Crystals of two elements: density, elastic constant C44 and bulk modulus

For 12 crystals of two elements, the density, elastic constant C44 and bulk modulus were calculated with EAM in LAMMPS. The values are given below.

```
crystal             density (g/cm³)  C44 (GPa)  bulk modulus (GPa)
Al3Ag (Cu3Au type)             4.69      33.16                  96
ZrAg5 (P4/mmm)                 9.59      51.69                  99
CoCu3 (P6_3/mmc)               8.81      39.72                 133
Ni3Au5 (P4mm)                 16.29      58.29                 150
Co2Cu (I4/mmm)                 8.84      94.49                 154
Fe3Pd2 (R-3m)                  9.68      43.59                 155
Ta7Ag (Im-3m)                 15.75      81.93                 168
TiTa6 (R-3)                   14.96      54.41                 173
Co11Pd3 (P3m1)                 9.51      53.69                 179
Fe3Pd (Fm-3m)                  9.21     100.24                 183
Ti4W5 (P-3m1)                 12.36      87.92                 222
WMo (CsCl type)               14.61     132.88                 295
```

Crystals with a higher elastic constant C44 mostly have a higher bulk modulus as well. An exception is Co2Cu: its elastic constant C44 is higher than that of Co11Pd3 (94.49 GPa against 53.69 GPa), yet its bulk modulus is lower (154 GPa against 179 GPa).